# Calculated effective hole mass and mean nearest-neighbour distance for a set of crystals of space group Pc

Below are PBE values of effective hole mass and mean nearest-neighbour distance for 8 crystals of space group Pc, obtained with GPAW. Mean atomic masses derive from the chemical formulas, not from the calculations.

```
crystal    mean atomic mass (u)  hole mass (mₑ)  mean nearest-neighbour distance (Å)
GaAgSeS                    72.2           0.208                                2.421
Al4As3P                    45.5           0.255                                2.435
HfTiSe4                    90.4           0.334                                2.577
Zn2SiSnN4                  41.7           0.515                                1.902
HfTiO4                     48.4           1.265                                1.935
Mg2SiGeN4                  25.7           1.689                                1.859
ZrHfO4                     55.6           1.921                                2.077
Hf2SiSnO8                  52.6           2.082                                1.942
```

The mean nearest-neighbour distance is largest for HfTiSe4, at 2.577 Å, and smallest for Mg2SiGeN4, at 1.859 Å. Mean atomic mass and mean nearest-neighbour distance tend to increase together across the table. ZrHfO4 and Al4As3P run against this trend. The mean atomic mass of ZrHfO4 is higher (55.6 u against 45.5 u), but its mean nearest-neighbour distance is smaller (2.077 Å against 2.435 Å).